We start with 12 crystals that contain selenium. Their minimum direct gaps were calculated with HSE12 in VASP 6.6.1, and the table shows the results. Before these calculations, the structures had been relaxed with another method, r2SCAN. Unlike the other columns, the mean atomic mass needs no calculation of this kind, since it is fixed by the formula.

| crystal | structure | mean atomic mass (u) | minimum direct gap (eV) |
|---|---|---|---|
| Cu2ZnSnSe4 | I-42m | 78.4 | 0.94 |
| MgCu2SiSe3S | Cm | 56.1 | 2.60 |
| HgSe | wurtzite | 139.8 | 0.16 |
| Ag3PSe4 | Pmn2_1 | 83.8 | 1.90 |
| ZrHf3Se8 | P2/m | 104.9 | 0.92 |
| CuBSe2 | I-42d | 58.1 | 2.72 |
| Li2MgSiSe3S | Cm | 41.9 | 3.90 |
| Al2CuAsSe2 | I-4m2 | 58.4 | 2.18 |
| MgAu2SiSe3S | Cm | 89.4 | 1.75 |
| In4CdP4Se | R3m | 77.5 | 1.50 |
| ZrZnCu2Se4 | I-42m | 74.9 | 2.16 |
| RhPSe | P2_13 | 71.0 | 2.40 |

At one end of the range is Li2MgSiSe3S, whose minimum direct gap is largest in the table at 3.90 eV, and at the other end is HgSe, whose minimum direct gap is smallest, at 0.16 eV. A larger minimum direct gap and a lower mean atomic mass tend to go together in these crystals, even if not every crystal fits the pattern. Ag3PSe4 and In4CdP4Se are an example that does not fit. Although the minimum direct gap of Ag3PSe4 is larger (1.90 eV, versus 1.50 eV for In4CdP4Se), its mean atomic mass is higher (83.8 u, versus 77.5 u). The 3 crystals that contain magnesium have a mean minimum direct gap of 2.75 eV, while the rest average 1.65 eV.